### The density of states near the Fermi level, change in volume per atom, distance to the site's neighbours and maximum atomic spin moment of point defects in crystals that contain iron

The table below listed the density of states near the Fermi level, change in volume per atom, distance to the site's neighbours and maximum atomic spin moment of 11 point defects in crystals that contain iron, all calculated with PBEsol in the unnamed code.

```json
[
  {"crystal": "NaFe4Sb12", "crystal structure": "Im-3", "defect": "12.5% Ni", "DOS within 0.4 eV of the Fermi level (states/eV per atom)": 0.65, "change in volume (%)": -0.2, "mean distance to neighbours (Å)": 2.5596, "max. spin moment of an atom (μB)": 0.758},
  {"crystal": "AlFe", "crystal structure": "CsCl type", "defect": "Cd-doped, cell of 32 atoms", "DOS within 0.4 eV of the Fermi level (states/eV per atom)": 1.15, "change in volume (%)": 1.8, "mean distance to neighbours (Å)": 2.5297, "max. spin moment of an atom (μB)": 0.870},
  {"crystal": "FeNiP", "crystal structure": "P-62m", "defect": "16.7% As", "DOS within 0.4 eV of the Fermi level (states/eV per atom)": 0.65, "change in volume (%)": 2.3, "mean distance to neighbours (Å)": 2.3222, "max. spin moment of an atom (μB)": 1.313},
  {"crystal": "FeGe2", "crystal structure": "I4/mcm", "defect": "Co-doped, cell of 24 atoms", "DOS within 0.4 eV of the Fermi level (states/eV per atom)": 0.55, "change in volume (%)": -0.2, "mean distance to neighbours (Å)": 2.4906, "max. spin moment of an atom (μB)": 1.383},
  {"crystal": "HfFe2", "crystal structure": "cubic Laves", "defect": "12.5% Zr", "DOS within 0.4 eV of the Fermi level (states/eV per atom)": 0.89, "change in volume (%)": 0.2, "mean distance to neighbours (Å)": 2.8942, "max. spin moment of an atom (μB)": 1.755},
  {"crystal": "Fe2B", "crystal structure": "I4/mcm", "defect": "S-doped, cell of 24 atoms", "DOS within 0.4 eV of the Fermi level (states/eV per atom)": 0.87, "change in volume (%)": 3.0, "mean distance to neighbours (Å)": 2.2109, "max. spin moment of an atom (μB)": 1.767},
  {"crystal": "GaFe3", "crystal structure": "Cu3Au type", "defect": "Sn-doped, cell of 32 atoms", "DOS within 0.4 eV of the Fermi level (states/eV per atom)": 0.65, "change in volume (%)": 1.8, "mean distance to neighbours (Å)": 2.6130, "max. spin moment of an atom (μB)": 2.364},
  {"crystal": "Fe6Co3Ni2Pd", "crystal structure": "Cmmm", "defect": "8.33% Ru", "DOS within 0.4 eV of the Fermi level (states/eV per atom)": 1.10, "change in volume (%)": 0.3, "mean distance to neighbours (Å)": 2.5084, "max. spin moment of an atom (μB)": 2.610},
  {"crystal": "FeNi3", "crystal structure": "Cu3Au type", "defect": "Mo-doped, cell of 32 atoms", "DOS within 0.4 eV of the Fermi level (states/eV per atom)": 0.90, "change in volume (%)": 1.3, "mean distance to neighbours (Å)": 2.4979, "max. spin moment of an atom (μB)": 2.985},
  {"crystal": "FePd3", "crystal structure": "Cu3Au type", "defect": "Cu-doped, cell of 32 atoms", "DOS within 0.4 eV of the Fermi level (states/eV per atom)": 1.03, "change in volume (%)": -0.7, "mean distance to neighbours (Å)": 2.6725, "max. spin moment of an atom (μB)": 3.297},
  {"crystal": "FeRuBi2O6", "crystal structure": "R3", "defect": "Pb-doped, cell of 40 atoms", "DOS within 0.4 eV of the Fermi level (states/eV per atom)": 0.58, "change in volume (%)": 3.2, "mean distance to neighbours (Å)": 2.3865, "max. spin moment of an atom (μB)": 3.368}
]
```

The largest maximum atomic spin moment in the table belonged to Pb-doped FeRuBi2O6, at 3.368 μB, while NaFe4Sb12 with 12.5% Ni had the smallest maximum atomic spin moment, at 0.758 μB. Comparing the columns for change in volume per atom and maximum atomic spin moment revealed no clear tendency in either direction.